# Summary of outward shift of the neighbours and defect formation energy for point defects in crystals that contain tungsten

The table below lists the outward shift of the neighbours and defect formation energy of 12 point defects in crystals that contain tungsten, calculated at the PET-OMat-S level with UPET 0.3.1.

| crystal | crystal structure | defect | mean outward shift of neighbours (Å) | defect formation energy (eV) |
|---|---|---|---|---|
| WMoC2 | Pmm2 | Mo vacancy, cell of 31 atoms | 0.082 | 5.52 |
| W2Mo2Si5Ge3 | Pm | Si-on-W antisite (next to 4 Ge and 6 Si), cell of 24 atoms | 0.041 | 3.76 |
| W2MoN3 | P-6m2 | W vacancy, cell of 23 atoms | 0.036 | -1.38 |
| NbW2Se3S3 | – | W vacancy (site 2 of 2), sheet, cell of 26 atoms | 0.029 | 5.40 |
| WMoN2 | Imm2 | Mo vacancy (site 2 of 2), cell of 23 atoms | 0.014 | -1.02 |
| HfWCN | P3m1 | N vacancy, cell of 35 atoms | 0.010 | 4.03 |
| WSeS | – | S vacancy (site 2 of 3), sheet, cell of 26 atoms | -0.007 | 3.09 |
| NbW2CN2 | P3m1 | C-on-N antisite (next to 3 Nb and 3 W), cell of 24 atoms | -0.007 | 0.53 |
| WMoSe4 | – | W vacancy, sheet, cell of 35 atoms | -0.015 | 4.25 |
| Ta2WMoP4 | Cm | Mo-on-Ta antisite (site 1 of 2), cell of 24 atoms | -0.021 | 0.52 |
| WMoSi4 | Cmmm | Mo vacancy, cell of 35 atoms | -0.027 | 3.89 |
| TaCoW2 | F-43m | Ta vacancy, cell of 31 atoms | -0.037 | 2.73 |

In this table there is no clear relationship between defect formation energy and outward shift of the neighbours.